**Fermi velocity and density of states near the Fermi level in crystals of space group P6/mmm from calculations**

I calculated the Fermi velocity and density of states near the Fermi level of 6 crystals of space group P6/mmm with LDA. The program used was GPAW 26.7.0. The results are collected in the table. The crystal structures had been relaxed with PBE before these calculations. Unlike the other values, the mean atomic mass is not a result of the calculations. It is taken from the formula.

| crystal | mean Fermi velocity (×10⁵ m/s) | DOS within 0.2 eV of the Fermi level (states/eV per atom) | mean atomic mass (u) |
|---|---|---|---|
| Zn2Bi | 11.24 | 0.4 | 113.25 |
| InH2Cl | 9.95 | 0.2 | 38.07 |
| PtGe2 | 5.67 | 0.7 | 113.45 |
| BaSi2 | 5.46 | 0.6 | 64.50 |
| BaSb2 | 4.98 | 0.6 | 126.95 |
| Zr | 3.17 | 1.0 | 91.22 |

Zn2Bi has a Fermi velocity of 11.24 ×10⁵ m/s. This is the highest Fermi velocity in the table. Zr has the lowest Fermi velocity, at 3.17 ×10⁵ m/s. Crystals with a higher Fermi velocity tend to have a lower density of states near the Fermi level. This is a general trend and not a strict rule. The trend does not hold for PtGe2 and BaSb2. PtGe2 has a Fermi velocity of 5.67 ×10⁵ m/s, while BaSb2 has 4.98 ×10⁵ m/s. However, PtGe2 has a density of states near the Fermi level of 0.7 states/eV per atom, which is higher than the 0.6 states/eV per atom of BaSb2.